## Computed lattice parameter a, density of states near the Fermi level and density for crystals of space group P3m1 that contain nitrogen

Below are lattice parameter a, density of states near the Fermi level and density of 18 crystals of space group P3m1 that contain nitrogen, calculated with PBE using GPAW.

| crystal | a (Å) | DOS within 0.2 eV of the Fermi level (states/eV per atom) | density (g/cm³) |
|---|---|---|---|
| Ga3PN2 | 3.4586 | 0.07 | 5.00 |
| WSiN2 | 2.8975 | 0.09 | 9.40 |
| CdGeN2 | 3.3269 | 0.13 | 6.34 |
| CdGeBiN | 4.0147 | 0.16 | 7.04 |
| AlInSbN | 3.9328 | 0.22 | 5.21 |
| Nb2MoCN2 | 2.9445 | 0.24 | 8.29 |
| B2SbN | 3.2188 | 0.24 | 5.39 |
| HfTiRuN3 | 3.2055 | 0.44 | 9.82 |
| Ta2CrRuN4 | 3.1591 | 0.44 | 9.72 |
| TiNbW3N5 | 2.8913 | 0.46 | 12.26 |
| TaVN2 | 3.3167 | 0.47 | 9.06 |
| AlFeSbN | 3.0754 | 0.57 | 5.65 |
| Cr2WMoN4 | 2.7804 | 0.57 | 9.97 |
| HfTi2MoN4 | 2.9728 | 0.59 | 8.61 |
| TaWN | 3.0587 | 0.61 | 16.17 |
| NbVCN | 2.9145 | 0.68 | 6.94 |
| AlFePN | 3.4143 | 0.69 | 3.51 |
| AlFeAsN | 3.4339 | 0.78 | 4.47 |

AlFeAsN has the highest density of states near the Fermi level (0.78 states/eV per atom), Ga3PN2 the lowest (0.07 states/eV per atom). The lattice parameter a says little about the density of states near the Fermi level here. The 3 crystals that contain iron have a mean density of states near the Fermi level of 0.68 states/eV per atom, the others 0.36 states/eV per atom.